Using SevenNet, the density and volume per atom of the 13 crystals that contain antimony collected in this table were computed with SevenNet-l3i5+D3(BJ). Unlike the other columns, the mean atomic mass comes from the formula alone, not from the calculations.

<table>
<tr><th>crystal</th><th>mean atomic mass (u)</th><th>density (g/cm³)</th><th>volume per atom (Å³)</th></tr>
<tr><td>LiNbSbHO6 (R3)</td><td>32</td><td>5.39</td><td>9.8</td></tr>
<tr><td>Sb2CO5 (Imm2)</td><td>42</td><td>5.54</td><td>12.6</td></tr>
<tr><td>ScPb2SbO6 (Amm2)</td><td>68</td><td>8.26</td><td>13.6</td></tr>
<tr><td>Y2BiSbO7 (Imma)</td><td>56</td><td>6.72</td><td>13.9</td></tr>
<tr><td>Ba2LuSbO6 (Fm-3m)</td><td>67</td><td>7.54</td><td>14.7</td></tr>
<tr><td>In5SbP2N2 (R3m)</td><td>79</td><td>5.81</td><td>22.5</td></tr>
<tr><td>YPdSb (half-Heusler)</td><td>106</td><td>7.57</td><td>23.2</td></tr>
<tr><td>NaSbSe2 (R-3m)</td><td>76</td><td>5.05</td><td>24.9</td></tr>
<tr><td>Mg3Sb2 (P-3m1)</td><td>63</td><td>4.12</td><td>25.5</td></tr>
<tr><td>Sb4Te3Se3 (C2/m)</td><td>111</td><td>6.39</td><td>28.7</td></tr>
<tr><td>Sb4Te4SeS (Pm)</td><td>111</td><td>6.22</td><td>29.6</td></tr>
<tr><td>BiSbTe2Se (Pm)</td><td>133</td><td>7.17</td><td>30.8</td></tr>
<tr><td>BiSb5Te9 (Cm)</td><td>131</td><td>6.85</td><td>31.8</td></tr>
</table>

- In most cases, a larger volume per atom goes together with a higher mean atomic mass.
- This does not hold for Mg3Sb2 compared with In5SbP2N2. With a larger volume per atom, 25.5 Å³ versus 22.5 Å³, Mg3Sb2 nonetheless has a lower mean atomic mass, 63 u versus 79 u.
- Among these crystals, BiSb5Te9 has the largest volume per atom, 31.8 Å³, and LiNbSbHO6 the smallest volume per atom, 9.8 Å³.
- Averaged over the 5 entries that contain oxygen, the volume per atom is 12.9 Å³, whereas the remaining crystals average 27.1 Å³.